Below you will find 11 crystals that contain selenium. Their band gap, mean nearest-neighbour distance and longitudinal speed of sound were calculated with HISS, and the unnamed code was the program used.

```
crystal	band gap (eV)	mean nearest-neighbour distance (Å)	longitudinal speed of sound (km/s)
Al2Cu2SeS3 (C2)	3.48	2.2876	5.8
Li2Al2SeS3 (C2)	4.75	2.3109	5.7
MgCu2SiSe4 (I-42m)	2.62	2.3550	4.6
Mg2AlAgSe4 (I-42m)	3.35	2.4667	4.4
MgCuAgSiSe4 (I-4)	2.40	2.3821	4.3
LiGaSe2 (I-42d)	3.70	2.4343	4.1
Cd2SeO (P-4m2)	1.34	2.3699	4.0
MgAg2SiSe4 (I-42m)	2.28	2.4098	4.0
Ga2CuAgTe2SeS (P1)	1.79	2.4320	4.0
LiGa2AgSe4 (I-4)	2.83	2.4520	4.0
GaInAg2TeSe3 (P1)	1.60	2.5211	3.6
```

The highest longitudinal speed of sound belongs to Al2Cu2SeS3, at 5.8 km/s. At the other end sits GaInAg2TeSe3, whose longitudinal speed of sound of 3.6 km/s is the lowest in the table. Next, compare longitudinal speed of sound and band gap. In this table, a higher longitudinal speed of sound usually goes along with a larger band gap. Exceptions do occur, such as MgCu2SiSe4 compared with LiGaSe2. With 4.6 km/s against 4.1 km/s, MgCu2SiSe4 has the higher longitudinal speed of sound, but its band gap (2.62 eV) is smaller than that of LiGaSe2 (3.70 eV). Of the crystals listed, 3 contain aluminium. Their mean longitudinal speed of sound is 5.3 km/s, while the others have a mean of 4.1 km/s.